For 15 crystals that contain molybdenum, the effective hole mass and minimum direct gap were calculated with r2SCAN. The calculations were run in VASP 6.6.1, and the results are collected in the table. Prior to these calculations, the structures were relaxed with PBE+D3(BJ).

<table>
<tr><th>crystal</th><th>structure</th><th>hole mass (mₑ)</th><th>minimum direct gap (eV)</th></tr>
<tr><td>W3MoSe2S6</td><td>Cm</td><td>0.68</td><td>1.508</td></tr>
<tr><td>Mo4Te2Se3S3</td><td>P3m1</td><td>0.95</td><td>0.630</td></tr>
<tr><td>Mo4SeS7</td><td>P3m1</td><td>0.90</td><td>1.363</td></tr>
<tr><td>WMoO4</td><td>Cm</td><td>0.49</td><td>1.521</td></tr>
<tr><td>WMoTe2Se2</td><td>P3m1</td><td>0.97</td><td>1.276</td></tr>
<tr><td>W2Mo2Se7S</td><td>P3m1</td><td>0.98</td><td>0.905</td></tr>
<tr><td>WMo3Se5S3</td><td>P3m1</td><td>1.05</td><td>0.540</td></tr>
<tr><td>MoSe2</td><td>P6_3/mmc</td><td>0.86</td><td>1.562</td></tr>
<tr><td>NbReMo2Se8</td><td>Imm2</td><td>0.86</td><td>1.294</td></tr>
<tr><td>WMoO4</td><td>P-6m2</td><td>0.49</td><td>1.471</td></tr>
<tr><td>Mo4SeS7</td><td>Cm</td><td>0.70</td><td>1.527</td></tr>
<tr><td>MoS2</td><td>R3m</td><td>0.65</td><td>1.887</td></tr>
<tr><td>WMoSeS3</td><td>Cm</td><td>0.69</td><td>1.650</td></tr>
<tr><td>MoSeS</td><td>P-3m1</td><td>0.76</td><td>1.695</td></tr>
<tr><td>MoSe2</td><td>R3m</td><td>0.83</td><td>1.638</td></tr>
</table>

Among the listed crystals, 12 contain selenium. Their mean effective hole mass is 0.85 mₑ, against 0.54 mₑ for the others. A tendency can be seen for the effective hole mass to be smaller in crystals whose minimum direct gap is larger. This does not hold for every pair. MoSeS has a larger minimum direct gap than WMoO4 (P-6m2) (1.695 eV against 1.471 eV), but a larger effective hole mass (0.76 mₑ against 0.49 mₑ).